This table contains calculated values of effective electron masses for 7 crystals that contain sulfur. The calculations used PBE+D3(BJ) and were carried out in VASP. The crystal structures were relaxed beforehand with PBEsol. Mean atomic mass is listed for reference. It is determined by the formula and not by the calculations.

| crystal | structure | mean atomic mass (u) | electron mass (mₑ) |
|---|---|---|---|
| Cd4TeSeS2 | P-4m2 | 90 | 0.077 |
| Zn4Te3S | Cc | 85 | 0.125 |
| GeSnSe2S2 | C2 | 69 | 0.265 |
| Zn5CdTe2S4 | Cm | 69 | 0.129 |
| Mg2Cd2Se3S | Cm | 68 | 0.150 |
| MgCdSeS | Cm | 62 | 0.164 |
| GeSnS4 | I-4 | 53 | 0.357 |

The largest value of effective electron mass is found for GeSnS4, the smallest for Cd4TeSeS2. The two values are 0.357 mₑ and 0.077 mₑ. Crystals with a higher mean atomic mass mostly have a smaller effective electron mass. GeSnSe2S2 and Mg2Cd2Se3S deviate from this tendency. GeSnSe2S2 has the higher mean atomic mass of the two (69 u against 68 u), yet its effective electron mass is larger than that of Mg2Cd2Se3S (0.265 mₑ against 0.150 mₑ).